The table below gives the calculated electron affinity and net spin moment per atom of 8 films with (11-20) faces, obtained with r2SCAN in VASP. Relaxation of the structures had been done with PBEsol ahead of these runs.

```
crystal          crystal structure   film  electron affinity (eV)  net moment per atom (μB)
MnCdTe2(11-20)                P3m1  9.0 Å                     4.0                       1.2
LiCrPBr(11-20)                P3m1  7.0 Å                     4.5                       0.8
KGdS2(11-20)                  R-3m  6.1 Å                     2.5                       1.8
MnTe(11-20)               wurtzite  8.9 Å                     4.2                       2.5
NiP2O6(11-20)                P-31m  9.0 Å                     5.4                       0.2
CrCuS2(11-20)                  R3m  6.9 Å                     5.0                       0.8
Cs2TiPCl(11-20)              P-6m2  6.4 Å                     2.4                       0.1
EuZn2AsP(11-20)               P3m1  4.1 Å                     3.0                       1.4
```

The electron affinity and the net spin moment per atom do not appear to be related here in any clear way.